Let us work through a set of 13 crystals that contain tellurium. Their elastic constant C44, elastic constant C11 and density were calculated with CP2K 2026.2 at the LDA level and are listed below.

```
crystal               C44 (GPa)  C11 (GPa)  density (g/cm³)
Na2Te (antifluorite)      12.69         37             3.16
NaInTe2 (I4/mcm)           9.63         29             5.53
Ga3InTe4 (P3m1)            9.25         73             5.67
Zn2CdTe3 (P3m1)           18.58         83             5.91
Cs2HgSnTe4 (I-42m)         7.75         34             6.20
In2Te5 (I4/m)             13.25         48             6.27
SbTe (P-3m1)              43.93         90             6.68
ZnSnTeSe (P4/mmm)         17.76        111             6.73
BiPTe2S (R3m)             25.53        100             6.74
GeSnTe4 (P-3m1)           16.03         75             6.86
ZrTe (WC type)           117.26        150             7.86
Hg2TeSe (R3m)             12.17         74             8.14
PbTe (rock salt)          17.54        139             8.68
```

Reading down the density column, PbTe has the highest value at 8.68 g/cm³, and Na2Te has the lowest at 3.16 g/cm³. Now compare elastic constant C11 with density. On the whole, the crystals with a higher elastic constant C11 are also the ones whose density is higher. An exception appears with ZnSnTeSe and Hg2TeSe. Although ZnSnTeSe has the higher elastic constant C11 (111 GPa against 74 GPa), its density of 6.73 g/cm³ is lower than the 8.14 g/cm³ of Hg2TeSe. Compare Ga3InTe4 and Hg2TeSe. Their elastic constant C11 is nearly the same (73 GPa and 74 GPa), but their density differs clearly: 5.67 g/cm³ against 8.14 g/cm³. As a rule, LDA slightly underestimates volumes and therefore slightly overestimates densities.